**Calculated minimum direct gap, effective hole mass and formation energy for crystals that contain scandium**

Calculated minimum direct gap, effective hole mass and formation energy for 7 crystals that contain scandium are tabulated here. Method: PBE, program: VASP. The mean atomic mass is not a calculated result. It follows from the formula.

| crystal | structure | mean atomic mass (u) | minimum direct gap (eV) | hole mass (mₑ) | formation energy (eV/atom) |
|---|---|---|---|---|---|
| ScTlTeSe | R3m | 114.0 | 0.87 | 0.22 | −1.0794 |
| YSc3Ga2N6 | Pmm2 | 37.3 | 0.88 | 0.45 | −1.1513 |
| Sc3Al2BN6 | P3m1 | 23.6 | 2.70 | 1.80 | −1.1708 |
| Sc2Si3N4O3 | P-42_1m | 23.2 | 2.87 | 1.93 | −1.9338 |
| Sc3Zn2GaO8 | Cm | 33.1 | 2.65 | 1.20 | −2.5916 |
| YScAl2O6 | I-42m | 28.4 | 3.01 | 1.11 | −3.1856 |
| LuScTa2O8 | I-4 | 59.2 | 4.10 | 1.89 | −3.2016 |

The minimum direct gap ranges from 0.87 eV for ScTlTeSe to 4.10 eV for LuScTa2O8. Crystals with a higher formation energy mostly have a smaller minimum direct gap.

The comparison between Sc3Al2BN6 and Sc3Zn2GaO8 breaks the pattern. The formation energy is −1.1708 eV/atom for Sc3Al2BN6 and −2.5916 eV/atom for Sc3Zn2GaO8, but the minimum direct gap of Sc3Al2BN6, 2.70 eV, is larger than the 2.65 eV found for Sc3Zn2GaO8. YSc3Ga2N6 and Sc3Al2BN6 have nearly the same formation energy (−1.1513 eV/atom and −1.1708 eV/atom), but their minimum direct gap differs clearly: 0.88 eV against 2.70 eV. Mean minimum direct gap: 3.16 eV for the 4 crystals that contain oxygen, 1.48 eV for the rest.